## Phosphorus-doped crystals and their change in volume per atom, substitution energy and distance to the site's neighbours

The change in volume per atom, substitution energy and distance to the site's neighbours given below for 13 phosphorus-doped crystals were obtained from rev-vdW-DF2 calculations performed with VASP.

```
crystal     crystal structure                     defect  change in volume (%)  substitution energy (eV)  mean distance to neighbours (Å)
PdPtSe4                P2_1/c  P-doped, cell of 24 atoms                -7.323                      -0.2                           2.3735
PtSn2Se2S4              P-3m1  P-doped, cell of 36 atoms                -2.554                       1.7                           2.6008
SnSb2Te2S2                R3m  P-doped, cell of 28 atoms                -2.518                       0.4                           2.6502
Mo2TeSeS2                P3m1  P-doped, cell of 24 atoms                -2.149                       0.0                           2.4544
SnO                    P4/nmm  P-doped, cell of 32 atoms                -1.915                       1.1                           1.9747
GeSb2S4                   R3m  P-doped, cell of 28 atoms                -1.689                       1.1                           2.8343
Sb4Te5Se                  R3m  P-doped, cell of 40 atoms                -1.362                       1.0                           2.7136
TiMoSe2S2                P3m1  P-doped, cell of 24 atoms                -1.350                       1.7                           2.4361
MoTeSe                  P-3m1  P-doped, cell of 24 atoms                -1.085                       1.0                           2.4113
TaWSeS3                  P3m1  P-doped, cell of 36 atoms                -0.396                       1.3                           2.4325
TaWSe2S2                 P3m1  P-doped, cell of 24 atoms                -0.123                       1.7                           2.4269
TaWS4                   P-6m2  P-doped, cell of 24 atoms                 0.090                       2.2                           2.4612
C                    P6_3/mmc  P-doped, cell of 36 atoms                 6.168                       3.4                           1.7056
```

As a rule, though not in every case, the change in volume per atom is larger for crystals whose substitution energy is higher. A comparison of P-doped PtSn2Se2S4 and P-doped MoTeSe runs against this tendency. P-doped PtSn2Se2S4 has the higher substitution energy of the two (1.7 eV against 1.0 eV), while its change in volume per atom (-2.554 %) is smaller than that of P-doped MoTeSe (-1.085 %). The values of change in volume per atom span the interval between -7.323 %, for P-doped PdPtSe4, and 6.168 %, for P-doped C.

In all cases the defects carry no charge, and the energies assume that atoms are exchanged with the pure elements.